# The density and volume per atom of crystals that contain tantalum

Calculations with RPBE+D3 in VASP supplied the density and volume per atom for the 6 crystals that contain tantalum listed here. The mean atomic mass in the table is not a result of the calculations. It follows directly from the chemical formula.

| crystal | structure | density (g/cm³) | volume per atom (Å³) | mean atomic mass (u) |
|---|---|---|---|---|
| TaN | NiAs type | 15.0 | 10.78 | 97.5 |
| Ta2N | CdI2 type | 15.7 | 13.28 | 125.3 |
| TaF3 | ReO3 type | 5.6 | 17.75 | 59.5 |
| TaS2 | P6_3/mmc | 7.0 | 19.43 | 81.7 |
| TaS2 | CdI2 type | 6.9 | 19.53 | 81.7 |
| TaSe2 | CdI2 type | 8.4 | 22.37 | 113.0 |

As a rule, though not without exceptions, the density rises with the mean atomic mass. The trend fails for TaSe2 against TaN: TaSe2 leads in mean atomic mass (113.0 u against 97.5 u), but its density is lower (8.4 g/cm³ against 15.0 g/cm³). The lower density of TaSe2 compared with TaN follows entirely from the space its atoms occupy: 22.37 Å³ per atom, against 10.78 Å³. This outweighs their greater mass. Of all the entries, Ta2N shows the highest density and TaF3 the lowest: 15.7 g/cm³ against 5.6 g/cm³.